This report covers 11 films with (001) faces. Their surface energy, work function and density of states near the Fermi level were obtained from PBEsol calculations carried out with VASP 6.6.1.

| crystal | crystal structure | film | surface energy (J/m²) | work function (eV) | DOS within 0.2 eV of the Fermi level (states/eV per atom) |
|---|---|---|---|---|---|
| Zr2HfN3(001) | Immm | 9.6 Å | 2.768 | 2.8 | 0.37 |
| NbGaSi2(001) | P2_1 | 15.0 Å | 0.953 | 4.5 | 0.38 |
| Nb2W(001) | Fmmm | 13.7 Å | 2.387 | 4.6 | 0.92 |
| MnFe2Co2(001) | C2/m | 13.3 Å | 2.920 | 4.4 | 1.12 |
| HfTi4N5(001) | Immm | 7.6 Å | 2.996 | 3.1 | 0.52 |
| FeB4(001) | Pnnm | 6.0 Å | 2.859 | 5.4 | 0.28 |
| Au(001) | fcc | 8.2 Å | 1.188 | 5.2 | 0.28 |
| Hf3C2N(001) | Immm | 14.6 Å | 4.295 | 3.9 | 0.35 |
| HfTiSi4(001) | C2/m | 12.8 Å | 1.715 | 4.8 | 0.33 |
| LaS(001) | rock salt | 17.4 Å | 0.677 | 2.2 | 0.49 |
| In(001) | I-43d | 3.9 Å | 0.585 | 4.3 | 1.02 |

The surface energy does not follow the density of states near the Fermi level in any clear way across these crystals. Averaged over the 3 crystals that contain nitrogen, the surface energy is 3.353 J/m². For the remaining crystals the average is 1.661 J/m². In the surface energy column the two ends are Hf3C2N(001) and In(001): Hf3C2N(001) has the highest surface energy with 4.295 J/m², and In(001) the lowest surface energy with 0.585 J/m².